### Computed Debye temperature, elastic constant C44, lattice parameter a and shear modulus across crystals with the rock-salt structure

This section collects Debye temperature, elastic constant C44, lattice parameter a and shear modulus for 6 crystals with the rock-salt structure. The values are results of r2SCAN+SOC calculations carried out with VASP.

| crystal | elastic Debye temperature (K) | C44 (GPa) | a (Å) | shear modulus (GPa) |
|---|---|---|---|---|
| TlCl | 111 | 3 | 6.42 | 6.75 |
| YBi | 224 | 25 | 6.31 | 35.92 |
| YSb | 278 | 28 | 6.21 | 39.98 |
| InN | 515 | 136 | 4.66 | 111.23 |
| ScN | 916 | 178 | 4.51 | 169.01 |
| AlN | 1243 | 339 | 4.03 | 243.32 |

At the upper end of the Debye temperature column stands AlN with 1243 K. At the lower end stands TlCl with 111 K. The ranking by Debye temperature is the exact reverse of the ranking by lattice parameter a for every crystal in the table. The 3 crystals that contain nitrogen have a mean Debye temperature of 891 K, the others one of 204 K.